Band gaps of crystals that contain tin

For 10 crystals that contain tin, the table gives band gaps as calculated with MGGAC in VASP 6.6.1. All structures come from an earlier relaxation with r2SCAN, a different method. Unlike the other columns, the mean atomic mass comes from the formula, not from the calculations.

| crystal | band gap (eV) | mean atomic mass (u) |
|---|---|---|
| Mg2GeSnO6 (R3) | 4.5 | 33.59 |
| Ca2SnO4 (Pbam) | 3.9 | 37.55 |
| ZnSnP2 (P-4m2) | 1.5 | 61.51 |
| Cd2SnO4 (Pbam) | 1.4 | 58.22 |
| Mg2GeSnSe6 (R3) | 1.0 | 71.38 |
| ZnSnSb2 (P-4m2) | 0.5 | 106.90 |
| SnPb3 (I-42d) | 0.0 | 185.08 |
| Cr6GeSn (P-6m2) | 0.0 | 62.91 |
| Cr6GeSn (P-3m1) | 0.0 | 62.91 |
| Ge3Sn2C (P3m1) | 0.0 | 77.89 |

Crystals with a larger band gap mostly have a lower mean atomic mass, though not without exceptions. Compare ZnSnSb2 with Cr6GeSn (P-6m2): ZnSnSb2 has the larger band gap, 0.5 eV against 0.0 eV, and still its mean atomic mass (106.90 u) is higher than that of Cr6GeSn (P-6m2) (62.91 u). On average, the band gap is 3.3 eV for the 3 crystals that contain oxygen and 0.4 eV for the others.